# Table of distance to the site's neighbours and change in volume per atom for point defects in crystals that contain aluminium

The table lists the distance to the site's neighbours and change in volume per atom of 7 point defects in crystals that contain aluminium. All values were calculated with PET-MAD-S 1.6 in UPET.

```
crystal      crystal structure                      defect  mean distance to neighbours (Å)  change in volume (%)
AlGa5As2P4                P3m1                       5% Zn                           2.3581                   0.0
Li5Al4                    C2/m  Ge-doped, cell of 72 atoms                           2.9396                  -0.2
Al2Ga3As2P3                 Cm                    16.7% Mg                           2.5117                   1.1
Al                      I4/mmm                    1.56% Ir                           2.7548                  -0.8
ZrAl3                   I4/mmm                       25% Y                           2.9584                   2.7
AlNi                 CsCl type                    12.5% Zn                           2.4967                  -0.3
Al5Cu3                      Pm                    16.7% Ag                           2.7468                   3.3
```

Sorting by the distance to the site's neighbours does not sort the change in volume per atom in any clear way.